# Values of volume per atom, formation energy and density for a set of crystals that contain oxygen

Using SevenNet with SevenNet-0, the volume per atom, formation energy and density were calculated for 12 crystals that contain oxygen. The table shows the results. The mean atomic mass is listed for reference. It was not computed. It is fixed by the formula.

```
crystal     structure  volume per atom (Å³)  formation energy (eV/atom)  mean atomic mass (u)  density (g/cm³)
LiGaO2           R-3m                   9.2                       −2.00                    27              4.9
AlGaO3            R3c                   9.4                       −2.45                    29              5.1
SrZrAl2O6       I-42m                  10.4                       −3.03                    33              5.2
SnCO4              P2                  11.3                       −1.18                    32              4.8
Li8SeS3O16         P1                  12.7                       −1.82                    17              2.3
KLaSn2O6       P4/mmm                  13.8                       −2.14                    51              6.1
Na2CuSbO4       P-6m2                  14.3                       −1.11                    37              4.3
In2O3           P-4m2                  14.6                       −1.32                    56              6.3
PbSb2O6         P-31m                  15.3                       −1.47                    61              6.6
Ba2NbO4        I4/mmm                  16.8                       −2.75                    62              6.1
Ba2PbO4        I4/mmm                  18.5                       −2.04                    78              7.0
K2Ga2TeSO2       Pmm2                  23.6                       −1.16                    51              3.6
```

The volume per atom and the mean atomic mass tend to rise together in this table. A crystal with a larger volume per atom will most often have a higher mean atomic mass. A few may break the pattern. Here is a case that breaks the rule. K2Ga2TeSO2 has a volume per atom of 23.6 Å³, PbSb2O6 one of 15.3 Å³. So the volume per atom is larger for K2Ga2TeSO2. Its mean atomic mass is 51 u, though, and that is lower than 61 u for PbSb2O6. Start with the extremes. K2Ga2TeSO2 has the largest volume per atom in the table, at 23.6 Å³. LiGaO2 has the smallest, at 9.2 Å³.